The table below lists the band gap and formation energy of 10 crystals that contain indium, calculated with r2SCAN in the unnamed plane-wave code.

| crystal | band gap (eV) | formation energy (eV/atom) |
|---|---|---|
| Al3InBAs5 (R3m) | 0.000 | -0.3005 |
| AlGa2InAs2N2 (Cm) | 0.000 | -0.3335 |
| Al3InSe4 (Pm-3m) | 0.000 | -0.4154 |
| In3Ag3TeSe5 (Cm) | 0.000 | -0.4274 |
| AlGaInAs3 (P3m1) | 0.638 | -0.4669 |
| In2Ag2TeSe3 (C2) | 0.423 | -0.4888 |
| Al3Ga2InP6 (P3m1) | 1.501 | -0.5851 |
| Cs2InPBr6 (P4/mmm) | 0.000 | -1.2279 |
| Sc4InN5 (Immm) | 1.003 | -1.7188 |
| Sc2AlInO6 (P-6m2) | 3.023 | -3.0950 |

In most cases, a crystal with a larger band gap has a lower formation energy. The tendency does not hold for AlGaInAs3 and Cs2InPBr6. Although the band gap of AlGaInAs3 is larger (0.638 eV, compared with 0.000 eV), its formation energy of -0.4669 eV/atom is higher than the -1.2279 eV/atom of Cs2InPBr6.